We report here the density of states near the Fermi level, minimum optical phonon frequency and maximum zone-centre phonon frequency without LO shift of 15 crystals of space group I4/mmm. Each value comes from a PBEsol calculation run in GPAW.

```
crystal   DOS within 0.2 eV of the Fermi level (states/eV per atom)  min. optical phonon at Γ (cm⁻¹)  max. phonon at Γ, no LO shift (cm⁻¹)
MoGe2                                                         0.233                            194.1                                 267.5
Zr2HfN3                                                       0.308                            146.5                                 514.4
NaIn2                                                         0.322                             60.8                                 149.6
Al2Cu                                                         0.348                            165.6                                 277.9
AlCu2Se2                                                      0.376                            -72.6                                 208.4
NiCuSn                                                        0.414                             97.6                                 237.7
In3Sn                                                         0.422                             47.6                                 112.2
TaMo2                                                         0.428                            168.7                                 275.6
CaAl2                                                         0.462                            171.8                                 266.7
ZrCo2Si2                                                      0.509                            173.5                                 519.7
ZrAu2                                                         0.546                            108.2                                 190.2
TiGe3                                                         0.598                             49.4                                 215.5
CeRu2Si2                                                      1.151                            117.8                                 397.0
AlRh2                                                         1.187                            121.0                                 346.1
PdIr2                                                         1.251                            128.2                                 195.4
```

Among these crystals, PdIr2 has the highest density of states near the Fermi level (1.251 states/eV per atom), while MoGe2 has the lowest (0.233 states/eV per atom). No clear connection between the density of states near the Fermi level and the minimum optical phonon frequency can be seen in these data. The density of states near the Fermi level is almost equal for In3Sn (0.422 states/eV per atom) and TaMo2 (0.428 states/eV per atom), whereas the minimum optical phonon frequency is 47.6 cm⁻¹ for the former and 168.7 cm⁻¹ for the latter.

In the table of phonon frequencies, a negative value stands for an imaginary frequency. Where one appears, the structure is not stable in this form.